# Surface energy and mean nearest-neighbour distance in a set of films with (010) faces

Below are 9 films with (010) faces. Their surface energy and mean nearest-neighbour distance come from PET-OMat-S calculations carried out in UPET.

```json
[
  {"crystal": "AgBiO2(010)", "crystal structure": "C2/m", "film": "3.5 Å", "surface energy (J/m²)": 0.184, "mean nearest-neighbour distance (Å)": 2.06},
  {"crystal": "HfTiS4(010)", "crystal structure": "Pc", "film": "11.9 Å", "surface energy (J/m²)": 0.310, "mean nearest-neighbour distance (Å)": 2.41},
  {"crystal": "GaInAsP(010)", "crystal structure": "Pm", "film": "10.2 Å", "surface energy (J/m²)": 0.530, "mean nearest-neighbour distance (Å)": 2.45},
  {"crystal": "Al3Sb2As(010)", "crystal structure": "Imm2", "film": "6.4 Å", "surface energy (J/m²)": 0.574, "mean nearest-neighbour distance (Å)": 2.56},
  {"crystal": "YAlGe(010)", "crystal structure": "Cmcm", "film": "10.3 Å", "surface energy (J/m²)": 1.155, "mean nearest-neighbour distance (Å)": 2.84},
  {"crystal": "ZrHfSi2(010)", "crystal structure": "Pmc2_1", "film": "5.2 Å", "surface energy (J/m²)": 2.154, "mean nearest-neighbour distance (Å)": 2.57},
  {"crystal": "VPt2(010)", "crystal structure": "Immm", "film": "3.8 Å", "surface energy (J/m²)": 2.410, "mean nearest-neighbour distance (Å)": 2.61},
  {"crystal": "HfO2(010)", "crystal structure": "P2_1/c", "film": "10.3 Å", "surface energy (J/m²)": 2.447, "mean nearest-neighbour distance (Å)": 2.04},
  {"crystal": "Nb2WCN2(010)", "crystal structure": "Amm2", "film": "17.7 Å", "surface energy (J/m²)": 2.782, "mean nearest-neighbour distance (Å)": 2.19}
]
```

Sorting the crystals by mean nearest-neighbour distance gives no clear pattern in their surface energy.